**Mean nearest-neighbour distance and work function across films that contain indium**

Calculated values of the mean nearest-neighbour distance and work function are reported here for 15 films that contain indium. All calculations used PBEsol as implemented in VASP.

| crystal | crystal structure | film | mean nearest-neighbour distance (Å) | work function (eV) |
|---|---|---|---|---|
| Zr2InNi2(100) | P4/mbm | 3.6 Å | 2.52 | 3.682 |
| SrIn2Pt(001) | Cmcm | 15.7 Å | 2.84 | 3.963 |
| In5Sn(010) | C2/m | 5.1 Å | 3.02 | 3.984 |
| MgIn2(010) | – | 9 Å, In at the surface | 3.17 | 3.987 |
| Sc3Ta3AlGa3In2(110) | – | 7 Å, In at the surface | 2.73 | 4.178 |
| Al3In2Ni5(110) | – | 10 Å, In at the surface | 2.45 | 4.215 |
| SrIn2(10-10) | – | 9 Å, In at the surface | 3.18 | 4.264 |
| GaIn3Bi4(001) | I-42m | 14.7 Å | 2.98 | 4.267 |
| InPd2(100) | Pnma | 8.4 Å | 2.68 | 4.365 |
| MgIn2Pd3(110) | – | 14 Å, Mg at the surface | 2.76 | 4.373 |
| InAu2Sb(100) | Pmmn | 8.7 Å | 2.75 | 4.472 |
| In3SbP2(100) | – | 8 Å, P at the surface | 2.88 | 4.491 |
| InC(0001) | P6_3/mmc | 7.5 Å | 2.22 | 4.506 |
| InAu3(001) | Pmmn | 10.3 Å | 2.84 | 4.671 |
| GaIn2Te3(100) | C2/m | 6.4 Å | 2.90 | 4.673 |

Of all entries, the work function is largest for GaIn2Te3(100), at 4.673 eV, and smallest for Zr2InNi2(100), at 3.682 eV. The mean nearest-neighbour distance and the work function of these crystals do not appear to be related in any systematic way.